## Maximum zone-centre phonon frequency without LO shift and mean nearest-neighbour distance of crystals of four elements

I ran Stillinger-Weber calculations in LAMMPS 22 Jul 2025 on 14 crystals of four elements to get their maximum zone-centre phonon frequency without LO shift and mean nearest-neighbour distance. The table gives the results.

| crystal | max. phonon at Γ, no LO shift (cm⁻¹) | mean nearest-neighbour distance (Å) |
|---|---|---|
| Zn6Hg2SeS7 (P3m1) | 458 | 2.37 |
| Zn4HgSe2S3 (R3m) | 456 | 2.40 |
| Zn3HgSeS3 (P3m1) | 454 | 2.39 |
| Zn3Cd3SeS5 (P3m1) | 445 | 2.40 |
| ZnCd3HgS5 (Cm) | 431 | 2.46 |
| Zn4Te2SeS (Cm) | 417 | 2.47 |
| Cd3Hg3SeS5 (P3m1) | 374 | 2.54 |
| CdHg3TeS3 (P3m1) | 359 | 2.56 |
| Cd3HgSe2S2 (P3m1) | 357 | 2.56 |
| Zn3CdHg2Se6 (Cm) | 322 | 2.51 |
| Zn3Cd2Te3Se2 (Cm) | 302 | 2.56 |
| Zn2Cd2Te3Se (R3m) | 273 | 2.64 |
| Zn2CdHgTe4 (Cm) | 266 | 2.68 |
| ZnCdHg4Te6 (Cm) | 248 | 2.73 |

Of all entries, Zn6Hg2SeS7 comes out with the highest maximum zone-centre phonon frequency without LO shift (458 cm⁻¹), while ZnCdHg4Te6 has the lowest (248 cm⁻¹). I see the maximum zone-centre phonon frequency without LO shift and the mean nearest-neighbour distance moving in opposite directions in most cases: a crystal with a higher maximum zone-centre phonon frequency without LO shift usually has a smaller mean nearest-neighbour distance. Compare CdHg3TeS3 with Zn3CdHg2Se6: the first has the higher maximum zone-centre phonon frequency without LO shift (359 cm⁻¹ against 322 cm⁻¹) and still the larger mean nearest-neighbour distance (2.56 Å against 2.51 Å). Averaged over the 9 crystals that contain sulfur, the maximum zone-centre phonon frequency without LO shift is 417 cm⁻¹. For the rest it is 282 cm⁻¹.